For 11 point defects in crystals that contain ruthenium, the outward shift of the neighbours and defect formation energy were calculated with SevenNet-0 using SevenNet, and the results are collected in the table below.

| crystal | crystal structure | defect | mean outward shift of neighbours (Å) | defect formation energy (eV) |
|---|---|---|---|---|
| RuAs2 | Pnnm | As vacancy, cell of 23 atoms | 0.1 | 1.33 |
| RuOsAs4 | P2/m | As vacancy (next to 1 As, 2 Os and 1 Ru), cell of 23 atoms | 0.1 | 1.88 |
| HfIrRu2O8 | Pmmm | O vacancy (next to 2 Hf and 1 Ir), cell of 23 atoms | 0.1 | 3.97 |
| Sr2ZrRuO6 | I4/m | Sr vacancy, cell of 29 atoms | 0.1 | 5.18 |
| NbRu3 | Cu3Au type | Nb-on-Ru antisite, cell of 32 atoms | 0.0 | 0.54 |
| Mg2Ga3Ru | R-3m | Ga-on-Ru antisite, cell of 24 atoms | 0.0 | 1.83 |
| Al3Ru2 | I4/mmm | Al-on-Ru antisite, cell of 25 atoms | 0.0 | -1.38 |
| Al3CuRu2 | P4/mmm | Al-on-Cu antisite, cell of 24 atoms | 0.0 | 0.22 |
| RuRe | R-3m | Ru-on-Re antisite, cell of 32 atoms | 0.0 | 0.19 |
| RuSi | P2_13 | Ru vacancy, cell of 31 atoms | 0.0 | -0.17 |
| Al8CoCuRu2 | P4/mmm | Cu-on-Al antisite, cell of 24 atoms | -0.1 | 0.73 |

In terms of defect formation energy, the extremes are the Sr vacancy in Sr2ZrRuO6 (5.18 eV) and the Al-on-Ru antisite in Al3Ru2 (-1.38 eV). Sorting the table by outward shift of the neighbours shows the defect formation energy generally increasing as well, with some exceptions. The tendency does not hold for the Al-on-Ru antisite in Al3Ru2 and the Cu-on-Al antisite in Al8CoCuRu2. The outward shift of the neighbours is 0.0 Å for the Al-on-Ru antisite in Al3Ru2 and -0.1 Å for the Cu-on-Al antisite in Al8CoCuRu2, while the defect formation energy is -1.38 eV and 0.73 eV respectively, so the defect formation energy of the Al-on-Ru antisite in Al3Ru2 is lower. The 3 crystals that contain aluminium have a mean defect formation energy of -0.14 eV, compared with 1.84 eV for the rest. Defect energies are given for neutral defects, with atoms exchanged with the pure elements.